### Crystals of three elements compared by elastic constant C12, minimum optical phonon frequency and elastic constant C44

For 8 crystals of three elements, we calculated the elastic constant C12, minimum optical phonon frequency and elastic constant C44 with LDA in CP2K, and the results are listed in the table. Unlike the other columns, the mean atomic mass needs no calculation, since the formula alone fixes it.

| crystal | structure | C12 (GPa) | min. optical phonon at Γ (cm⁻¹) | mean atomic mass (u) | C44 (GPa) |
|---|---|---|---|---|---|
| Sc2TeSe2 | R3m | 21 | 63 | 75.1 | 14 |
| BiSbSe3 | R3m | 28 | 52 | 113.5 | 36 |
| In3As2P | I-4m2 | 30 | 49 | 87.5 | 39 |
| Al2Ge2Se5 | P-3m1 | 43 | -39 | 66.0 | 13 |
| Ge2Se3S | P3m1 | 50 | 26 | 69.0 | 10 |
| Al4As3P | P3m1 | 53 | 60 | 45.5 | 35 |
| ZnGeSe2 | R-3m | 53 | 32 | 74.0 | 38 |
| Cr3AlN | Pm-3m | 147 | 148 | 39.4 | 92 |

If we sort the table by elastic constant C12, Cr3AlN comes out on top with 147 GPa and Sc2TeSe2 at the bottom with 21 GPa. In most cases, going to a crystal with a higher mean atomic mass brings a lower elastic constant C12.

A counterexample is ZnGeSe2, which has a higher mean atomic mass than Al2Ge2Se5 (74.0 u against 66.0 u) and still an elastic constant C12 that is higher (53 GPa against 43 GPa). The 3 crystals that contain aluminium have a mean elastic constant C12 of 81 GPa. For the others the mean is 36 GPa.

In the table of phonon frequencies, a negative value stands for an imaginary frequency. An imaginary frequency tells us that the structure is not stable in this form.